### Table: effective electron mass and minimum direct gap of crystals that contain aluminium

This entry records the effective electron mass and minimum direct gap of 6 crystals that contain aluminium. The values came from PBEsol calculations run in PySCF 2.15.1. Before these runs, the structures had been relaxed using PBE.

```
crystal             structure  electron mass (mₑ)  minimum direct gap (eV)
YAlO3        cubic perovskite                 0.4                    3.367
AlP               zinc blende                 0.3                    3.001
Al4SbAsP2                Amm2                 0.3                    0.512
Al5SbAs3P                Imm2                 0.2                    1.004
Sc2Al3In3N8              Cmm2                 0.2                    1.502
Al2SbAs                   R3m                 0.1                    0.341
```

In most cases, a crystal with a larger minimum direct gap also showed a larger effective electron mass. Against this tendency, the effective electron mass of Sc2Al3In3N8 (0.2 mₑ) was smaller than that of Al4SbAsP2 (0.3 mₑ), even though Sc2Al3In3N8 had the larger minimum direct gap (1.502 eV against 0.512 eV). The largest minimum direct gap in the table was found for YAlO3, at 3.367 eV. The smallest minimum direct gap was that of Al2SbAs, at 0.341 eV.